**Formation energy, volume per atom and net spin moment per atom for a set of crystals of space group P6/mmm**

The table lists the formation energy, volume per atom and net spin moment per atom of 14 crystals of space group P6/mmm. All values were calculated with PBE in VASP 6.6.1.

| crystal | formation energy (eV/atom) | volume per atom (Å³) | net moment per atom (μB) |
|---|---|---|---|
| Ca2FeSi3 | 0.50 | 26.0 | 0.456 |
| Y3Cr13B2 | 0.15 | 13.9 | 0.000 |
| SrFe3NiB | 0.06 | 13.8 | 1.137 |
| VCo6Ge4Sn2 | -0.06 | 14.0 | 0.164 |
| ZrMn6Sn6 | -0.09 | 17.4 | 0.997 |
| CrCo6Ge6 | -0.15 | 13.0 | 0.000 |
| LaMn3Ga2 | -0.16 | 17.4 | 0.318 |
| YCo4C | -0.16 | 12.1 | 0.473 |
| ZrV6Sb6 | -0.20 | 18.2 | 0.000 |
| TiMn6Ge6 | -0.24 | 14.0 | 0.939 |
| YFe4Si | -0.29 | 14.4 | 0.000 |
| ZrMn6Ge6 | -0.30 | 14.2 | 0.931 |
| ZrMn6Si6 | -0.49 | 12.9 | 0.804 |
| LuAl3Ni2 | -0.65 | 15.5 | 0.000 |

In this table, the volume per atom says little about the net spin moment per atom.